For 6 crystals of three elements, the following table gives the mean nearest-neighbour distance, density of states near the Fermi level, maximum zone-centre phonon frequency without LO shift and minimum optical phonon frequency. These values come from calculations with vdW-DF-C09, carried out in SIESTA.

\begin{tabular}{lrrrrr}
\hline
crystal & structure & mean nearest-neighbour distance (Å) & DOS within 0.2 eV of the Fermi level (states/eV per atom) & max. phonon at Γ, no LO shift (cm⁻¹) & min. optical phonon at Γ (cm⁻¹) \\
\hline
MgInAg2 & Heusler & 2.8928 & 0.201 & 212.6 & 95 \\
Li2InAg & F-43m & 2.8180 & 0.318 & 372.3 & 131 \\
MgCdAg2 & Heusler & 2.8612 & 0.260 & 232.5 & 105 \\
BaPd2Sb2 & P4/mmm & 2.8915 & 0.394 & 191.1 & 53 \\
LaGaAu & P6\_3/mmc & 2.8636 & 0.726 & 199.1 & 36 \\
BSbP2 & P3m1 & 2.1257 & 0.250 & 793.8 & 73 \\
\hline
\end{tabular}

- On the whole, the maximum zone-centre phonon frequency without LO shift and the mean nearest-neighbour distance move in opposite directions: where the maximum zone-centre phonon frequency without LO shift is higher, the mean nearest-neighbour distance is mostly smaller, with some exceptions.
- Compare MgInAg2 with BaPd2Sb2: MgInAg2 has the higher maximum zone-centre phonon frequency without LO shift, 212.6 cm⁻¹ against 191.1 cm⁻¹, while its mean nearest-neighbour distance of 2.8928 Å is larger than the 2.8915 Å of BaPd2Sb2.
- MgInAg2 stands out with a mean nearest-neighbour distance of 2.8928 Å, the largest in the table, while the mean nearest-neighbour distance of BSbP2, at 2.1257 Å, is the smallest.